The table lists bulk modulus, density, maximum zone-centre phonon frequency without LO shift and elastic constant C13 for 20 crystals that contain copper, calculated with MACE-MPA-0 in MACE.

```
crystal        structure  bulk modulus (GPa)  density (g/cm³)  max. phonon at Γ, no LO shift (cm⁻¹)  C13 (GPa)
MnCuHg2           P4/mmm               83.18            12.22                                   158         79
Cu2BiCl              R3m               47.48             6.94                                   230         31
TiCu9Pt2          P4/mmm              143.30            10.73                                   232        132
NbCo2Cu             P3m1              140.57             8.55                                   235         70
ZrZnCu2Se4         I-42m               55.94             5.21                                   239         49
MnCo2Ni2CuPt2     P4/mmm              183.00            12.09                                   242        145
Co3NiCu4          P4/mmm              159.07             8.88                                   249        127
Co3Ni4Cu3           P4mm              176.08             8.87                                   255        139
Ti3Al2Cu2           I4mm              129.68             5.18                                   278        110
Al3CoCu3             R3m              114.49             6.06                                   290         72
Al4CuAg           P4/mmm               73.13             4.20                                   291         69
Al5CuRu4           P-6m2              156.13             7.21                                   299        130
Al4Ni5Cu          P4/mmm              165.85             6.50                                   339        147
Al4CuIr             I422              152.53             6.56                                   345         93
Al7Co2Ni2Cu4        P3m1              121.24             5.32                                   347         66
Mg2AlCuS4          I-42m               62.76             2.65                                   402         54
MgCu4O5              I-4              104.18             5.05                                   451        119
Ni2CuTeO6             R3              167.26             6.21                                   621        110
GaCuO2          P6_3/mmc              131.00             5.98                                   663         83
Al2InCuO4          P-6m2              143.63             5.38                                   723         43
```

Across the table, the elastic constant C13 ranges from 31 GPa for Cu2BiCl to 147 GPa for Al4Ni5Cu. The table shows a tendency for the bulk modulus to be higher in crystals whose elastic constant C13 is higher. Against the trend, MnCuHg2, although its elastic constant C13 (79 GPa) is higher than that of Al2InCuO4 (43 GPa), has a bulk modulus of 83.18 GPa, which is lower than the 143.63 GPa of Al2InCuO4. NbCo2Cu and Al4CuAg have nearly the same elastic constant C13 (70 GPa and 69 GPa), but their bulk modulus differs clearly: 140.57 GPa and 73.13 GPa. The calculations say nothing about whether all of these crystals can be prepared. Some are purely hypothetical.